# Estimated Vickers hardness, Poisson's ratio and mean nearest-neighbour distance for a set of crystals of four elements

The table below lists the estimated Vickers hardness, Poisson's ratio and mean nearest-neighbour distance of 7 crystals of four elements, calculated with PET-OMat-S+D3(BJ) in UPET.

| crystal | structure | estimated Vickers hardness (GPa) | Poisson's ratio | mean nearest-neighbour distance (Å) |
|---|---|---|---|---|
| AlGa4InSb6 | R3 | 4 | 0.277 | 2.6702 |
| AlIn4AsP4 | Cm | 5 | 0.290 | 2.4828 |
| In2BAs2P | I-4m2 | 5 | 0.303 | 2.3617 |
| Al7Sb3As3P | P1 | 5 | 0.272 | 2.4710 |
| Ga3SbAsP | Imm2 | 5 | 0.261 | 2.4632 |
| Ga4InAs4P | I-4 | 6 | 0.261 | 2.4373 |
| AlGaPN | P3m1 | 8 | 0.287 | 2.0638 |

Mean nearest-neighbour distance ranges from 2.0638 Å for AlGaPN up to 2.6702 Å for AlGa4InSb6. As a general tendency, a larger mean nearest-neighbour distance goes with a lower estimated Vickers hardness in this table. One exception: Ga4InAs4P has the larger mean nearest-neighbour distance (2.4373 Å against 2.3617 Å for In2BAs2P), yet its estimated Vickers hardness (6 GPa) is higher than that of In2BAs2P (5 GPa).